I calculated the substitution energy, change in volume per atom and distance to the site's neighbours for 8 point defects in crystals that contain tin with PBEsol, using Quantum ESPRESSO 7.5, and put the results in the table below.

<table>
<tr><th>crystal</th><th>crystal structure</th><th>defect</th><th>substitution energy (eV)</th><th>change in volume (%)</th><th>mean distance to neighbours (Å)</th></tr>
<tr><td>SnO2</td><td>P4_2/mnm</td><td>Y-doped, cell of 24 atoms</td><td>-2.377</td><td>3.40</td><td>2.20</td></tr>
<tr><td>BaSnO3</td><td>cubic perovskite</td><td>Nb-doped, cell of 35 atoms</td><td>-3.630</td><td>1.34</td><td>1.99</td></tr>
<tr><td>Cu2ZnSnS4</td><td>I-42m</td><td>Ag-doped, cell of 32 atoms</td><td>1.410</td><td>0.81</td><td>2.45</td></tr>
<tr><td>SiGe4Sn3</td><td>P-43m</td><td>Ga-doped, cell of 32 atoms</td><td>-0.244</td><td>0.38</td><td>2.48</td></tr>
<tr><td>MgCuSn</td><td>half-Heusler</td><td>Cd-doped, cell of 24 atoms</td><td>0.585</td><td>0.16</td><td>2.68</td></tr>
<tr><td>LaSn3</td><td>Cu3Au type</td><td>As-doped, cell of 32 atoms</td><td>0.010</td><td>-0.87</td><td>3.30</td></tr>
<tr><td>GeSn</td><td>zinc blende</td><td>Al-doped, cell of 32 atoms</td><td>0.093</td><td>-1.36</td><td>2.50</td></tr>
<tr><td>SnSe</td><td>rock salt</td><td>Al-doped, cell of 32 atoms</td><td>0.307</td><td>-1.38</td><td>2.74</td></tr>
</table>

At the top end for distance to the site's neighbours is As-doped LaSn3 with 3.30 Å. At the bottom is Nb-doped BaSnO3 with 1.99 Å. Broadly, the crystals with a larger change in volume per atom are the ones with a smaller distance to the site's neighbours, though there are exceptions. A case that breaks the pattern is Y-doped SnO2. Its change in volume per atom is larger than that of Nb-doped BaSnO3 (3.40 % vs. 1.34 %), and still its distance to the site's neighbours is larger, 2.20 Å against 1.99 Å for Nb-doped BaSnO3. The defects are neutral, and their energies refer to atoms exchanged with the pure elements.